Calculated mean nearest-neighbour distance and elastic constant C11 of crystals that contain potassium

I calculated the mean nearest-neighbour distance and elastic constant C11 of 19 crystals that contain potassium with PET-OMAD-S, using UPET 0.3.1, and put the results in the table below. The mean atomic mass isn't a calculated result. It follows directly from the formula. As a caveat, this kind of calculation can't tell which of these crystals can be made, and a few exist only on paper.

```
crystal        structure  mean atomic mass (u)  mean nearest-neighbour distance (Å)  C11 (GPa)
K2InAgCl6          Fm-3m                 51.36                                2.749       52.9
KLaSn2Te6         P4/mmm                118.10                                3.122       36.7
K2PtC2             P-3m1                 59.46                                2.093       41.3
K2Ba3SrCa2           R3m                 82.25                                4.115       15.3
K4ZnAsP              R3m                 46.81                                2.843       29.4
CsKMgTe2           P-4m2                 90.30                                3.176       30.1
KNaAl2Te4           I422                 78.31                                2.841       33.2
RbKH2               R-3m                 31.65                                2.870       24.5
K3I2Br            P4/mmm                 75.17                                3.564       36.1
K2Se        antifluorite                 52.39                                3.296       27.6
KPb3                R-3m                165.17                                3.343       23.6
KInTe2            I4/mcm                102.28                                3.028       29.7
K4CdP2              R-3m                 47.25                                2.892       29.1
KYAu10            P6/mmm                174.81                                2.840      159.1
KSbO3                R-3                 41.77                                2.126      162.1
K3Cu3Sb2            R-3m                 68.93                                2.899       35.5
KLiCu2Te2          P-3m1                 71.39                                2.781       82.6
K4TiSe4            P-43m                 57.79                                2.779       34.0
KCu2BN2           I4/mmm                 34.17                                1.849       86.3
```

Crystals with a higher elastic constant C11 mostly have a smaller mean nearest-neighbour distance, though not in every case. It doesn't hold for every pair. For K3I2Br I get an elastic constant C11 of 36.1 GPa and a mean nearest-neighbour distance of 3.564 Å, for RbKH2 an elastic constant C11 of 24.5 GPa and a mean nearest-neighbour distance of 2.870 Å, so K3I2Br has the higher elastic constant C11 but its mean nearest-neighbour distance is larger. Another exception is KLaSn2Te6: its elastic constant C11 is higher than that of K4ZnAsP (36.7 GPa against 29.4 GPa), yet its mean nearest-neighbour distance is larger (3.122 Å against 2.843 Å).